## Crystals that contain gallium, calculated minimum direct gap and effective electron mass

Calculated minimum direct gap and effective electron mass of 8 crystals that contain gallium (AM05, VASP). The structures used here were relaxed with r2SCAN in advance. The mean atomic mass is not calculated but follows from the formula. Some of these crystals exist only on paper, and calculations of this kind do not show which can be made.

```
crystal,structure,minimum direct gap (eV),mean atomic mass (u),electron mass (mₑ)
GaInCu2O4,C2/m,0.77,46.95,0.46
Sc2GaInO6,R3,3.36,37.04,0.44
GaAlN2,Cm,2.99,31.18,0.25
Ga2O3,R-3c,3.04,37.49,0.23
Ga2CdS4,spinel,1.59,54.30,0.11
Ga2HgSe4,I-4,0.98,93.70,0.11
GaInP2,P3m1,0.64,61.62,0.09
AlGa2As2P,P3m1,1.06,57.87,0.07
```

The effective electron mass ranges from 0.07 mₑ for AlGa2As2P to 0.46 mₑ for GaInCu2O4. In most cases a crystal with a higher mean atomic mass has a smaller effective electron mass. GaInCu2O4 is an exception: its mean atomic mass is higher than that of GaAlN2 (46.95 u against 31.18 u), yet its effective electron mass is larger (0.46 mₑ against 0.25 mₑ). Another exception: Ga2HgSe4 exceeds AlGa2As2P in mean atomic mass (93.70 u against 57.87 u), while its effective electron mass of 0.11 mₑ is larger than the 0.07 mₑ of AlGa2As2P. The mean effective electron mass is 0.38 mₑ among the 3 crystals that contain oxygen and 0.13 mₑ among the others.